## Crystals that contain carbon: density and volume per atom

The table lists the density and volume per atom of 12 crystals that contain carbon. All values were calculated with PBEsol in VASP.

| crystal | structure | density (g/cm³) | volume per atom (Å³) |
|---|---|---|---|
| Ta2WCN2 | Amm2 | 15.358 | 10.6 |
| TiTa3C2 | C2/m | 12.695 | 13.4 |
| ZrWC | Ima2 | 12.169 | 13.1 |
| Ta3Al2Mo3C4 | P3m1 | 10.236 | 12.6 |
| TaNb3CN3 | Pmm2 | 9.886 | 10.8 |
| Au2C3I | R-3m | 9.792 | 15.7 |
| Mo2C | Fd-3m | 9.307 | 12.1 |
| VWC2 | P3m1 | 9.079 | 11.8 |
| CeNi2B2C | I4/mmm | 7.420 | 10.9 |
| Sb6C5O5 | Cm | 6.369 | 14.2 |
| TiVCr2C2 | P4mm | 6.162 | 10.2 |
| Si7Ge4C3 | Imm2 | 3.933 | 15.8 |

Density and volume per atom show no clear relation in this table. Density equals the mean atomic mass divided by the volume per atom. With the mass in u and the volume in Å³, the quotient is multiplied by 1.6605 to give g/cm³. Compare TaNb3CN3 and Au2C3I. Their densities are 9.886 g/cm³ and 9.792 g/cm³, nearly equal. Their volumes per atom are 10.8 Å³ and 15.7 Å³, clearly different. Of all crystals listed, Si7Ge4C3 has the largest volume per atom (15.8 Å³). TiVCr2C2 has the smallest volume per atom (10.2 Å³).

Whether every crystal listed here can be made is not shown by these calculations. Some are known only on paper.